**Memo on lattice parameter a and density of states near the Fermi level of crystals of space group P3m1**

This memo covers 10 crystals of space group P3m1. For each one the table gives the lattice parameter a and density of states near the Fermi level, calculated with rVV10 in the unnamed plane-wave code.

<table>
<tr><th>crystal</th><th>a (Å)</th><th>DOS within 0.2 eV of the Fermi level (states/eV per atom)</th></tr>
<tr><td>ZrWSe4</td><td>3.62</td><td>0.363</td></tr>
<tr><td>PtWSe4</td><td>3.61</td><td>0.217</td></tr>
<tr><td>AlBAs2</td><td>3.60</td><td>0.314</td></tr>
<tr><td>TaReTeSe3</td><td>3.52</td><td>0.764</td></tr>
<tr><td>NbMoTeSe3</td><td>3.48</td><td>0.608</td></tr>
<tr><td>SiSn3C2</td><td>3.31</td><td>0.287</td></tr>
<tr><td>Al3GaSbN3</td><td>3.15</td><td>0.138</td></tr>
<tr><td>ZrSi2C3</td><td>2.94</td><td>0.334</td></tr>
<tr><td>HfSi2C3</td><td>2.94</td><td>0.301</td></tr>
<tr><td>TiSi2C3</td><td>2.88</td><td>0.392</td></tr>
</table>

Comparing density of states near the Fermi level with lattice parameter a across these crystals gives no recognisable trend. I split the table into the 4 crystals that contain selenium and the remainder. The mean density of states near the Fermi level is 0.488 states/eV per atom in the first group and 0.294 states/eV per atom in the second. The density of states near the Fermi level goes down step by step in TiSi2C3 0.392 states/eV per atom, ZrSi2C3 0.334 states/eV per atom, HfSi2C3 0.301 states/eV per atom, as one element is exchanged for the element below it in the same group.